# A look at effective electron mass, minimum direct gap and volume per atom in crystals that contain gallium

The following table brings together 14 crystals that contain gallium, with effective electron mass, minimum direct gap and volume per atom for each, as calculated with PBE in the program VASP.

```
crystal,electron mass (mₑ),minimum direct gap (eV),volume per atom (Å³)
AlGa4As5 (I-4m2),0.03,0.437,23.730
AlGaIn2As2P2 (Pm),0.04,0.455,25.003
Al2Ga3SbN6 (Cm),0.90,0.618,12.329
Ga5As3P2 (I-4m2),0.04,0.655,22.531
Ga2CoO4 (spinel),0.34,0.983,10.766
GaBiO4 (P3_121),0.40,1.029,16.932
Al2GaSbN2 (P2_1),0.27,1.085,15.282
AlGa3S6 (Cm),0.18,1.203,19.640
Li3Al2GaO6 (P31m),0.38,1.366,10.584
Al3GaIn2N6 (P31m),0.17,1.418,12.521
YScGa4N6 (Cm),0.41,2.623,13.110
AlGaBN3 (C222_1),0.38,3.464,9.174
AlGaO3 (R32),0.30,3.864,9.421
Sc3GaO6 (R3),1.71,4.314,11.494
```

The largest volume per atom in the table belongs to AlGaIn2As2P2, at 25.003 Å³, while AlGaBN3 sits at the other end with 9.174 Å³. In most cases, the crystals with the larger minimum direct gap turn out to be the ones with the smaller volume per atom. The trend does not always hold. AlGa3S6 has a larger minimum direct gap than Al2Ga3SbN6 (1.203 eV against 0.618 eV), yet its volume per atom is larger: 19.640 Å³ compared with 12.329 Å³.